The data set covers 10 crystals of space group R3m that contain oxygen. Their shear modulus, effective electron mass, maximum zone-centre phonon frequency without LO shift and elastic constant C44 are computed values, from PBEsol calculations run in the unnamed code.

| crystal | shear modulus (GPa) | electron mass (mₑ) | max. phonon at Γ, no LO shift (cm⁻¹) | C44 (GPa) |
|---|---|---|---|---|
| MgAlInO4 | 66.86 | 0.301 | 701.31 | 69.46 |
| ZnGaIn3CdO8 | 53.38 | 0.175 | 634.16 | 48.90 |
| AlInCdO4 | 38.63 | 0.219 | 667.43 | 23.51 |
| RbKNb2O6 | 38.98 | 0.767 | 869.38 | 30.66 |
| MgGaInO4 | 61.10 | 0.242 | 645.24 | 67.16 |
| ScInCdO4 | 36.44 | 0.239 | 575.07 | 26.26 |
| KNaNb2O6 | 28.85 | 0.672 | 908.81 | 16.29 |
| Zn3CdSiSnO8 | 29.04 | 0.225 | 747.31 | 31.54 |
| ZrHfSn2O6 | 50.08 | 0.396 | 783.59 | 43.13 |
| Sc3ZnGaCdO8 | 61.08 | 0.316 | 659.48 | 51.06 |

On the whole, effective electron mass and maximum zone-centre phonon frequency without LO shift rise together: where the effective electron mass is larger, the maximum zone-centre phonon frequency without LO shift tends to be higher as well. Sc3ZnGaCdO8 and Zn3CdSiSnO8 go against this tendency. The effective electron mass of Sc3ZnGaCdO8 is larger (0.316 mₑ compared with 0.225 mₑ), but its maximum zone-centre phonon frequency without LO shift, at 659.48 cm⁻¹, is lower than the 747.31 cm⁻¹ of Zn3CdSiSnO8. RbKNb2O6 has the largest effective electron mass of all entries, at 0.767 mₑ. At the other end is ZnGaIn3CdO8, with 0.175 mₑ.